# The density, formation energy and mean nearest-neighbour distance of crystals that contain tantalum

Here are 13 crystals that contain tantalum, each with its density, formation energy and mean nearest-neighbour distance as calculated by PBEsol. The calculations were run in GPAW 26.7.0.

<table>
<tr><th>crystal</th><th>structure</th><th>density (g/cm³)</th><th>formation energy (eV/atom)</th><th>mean nearest-neighbour distance (Å)</th></tr>
<tr><td>Ta3VO10</td><td>P1</td><td>7.73</td><td>−2.6804</td><td>1.8438</td></tr>
<tr><td>TaNbO4</td><td>Cmmm</td><td>8.02</td><td>−2.6342</td><td>2.0124</td></tr>
<tr><td>Sr2ScTaO6</td><td>P4/mmm</td><td>6.26</td><td>−3.2074</td><td>2.1285</td></tr>
<tr><td>Ta3W2C5</td><td>C2/m</td><td>15.10</td><td>−0.3353</td><td>2.1771</td></tr>
<tr><td>Ta2C</td><td>CdI2 type</td><td>15.17</td><td>−0.6552</td><td>2.1802</td></tr>
<tr><td>Cs2TaNbO6</td><td>P4/mmm</td><td>7.67</td><td>−2.4221</td><td>2.2163</td></tr>
<tr><td>TaCu3TeSe3</td><td>R3m</td><td>6.69</td><td>−0.4175</td><td>2.4491</td></tr>
<tr><td>Ta2ReMoP4</td><td>Pmm2</td><td>10.85</td><td>−0.7261</td><td>2.4535</td></tr>
<tr><td>Ta2NbCo9</td><td>R3m</td><td>11.75</td><td>−0.2591</td><td>2.4639</td></tr>
<tr><td>TaWMo2As4</td><td>P-6m2</td><td>8.79</td><td>0.4510</td><td>2.4684</td></tr>
<tr><td>HfTiTa2Si8</td><td>P2</td><td>7.71</td><td>−0.5902</td><td>2.5574</td></tr>
<tr><td>TaW4Mo3</td><td>Pm</td><td>15.60</td><td>0.0698</td><td>2.5903</td></tr>
<tr><td>TaPt2SnTe8</td><td>P2/m</td><td>8.88</td><td>−0.2341</td><td>2.7436</td></tr>
</table>

The mean nearest-neighbour distance ranges from 1.8438 Å for Ta3VO10 up to 2.7436 Å for TaPt2SnTe8. There is a general tendency in the table for a higher formation energy to go along with a larger mean nearest-neighbour distance. The tendency does not hold everywhere. Compared with Ta2ReMoP4, Ta3W2C5 has a higher formation energy (−0.3353 eV/atom against −0.7261 eV/atom) but a smaller mean nearest-neighbour distance (2.1771 Å against 2.4535 Å). These results say nothing about whether each crystal can be made in practice, and some of the crystals exist only as calculated structures.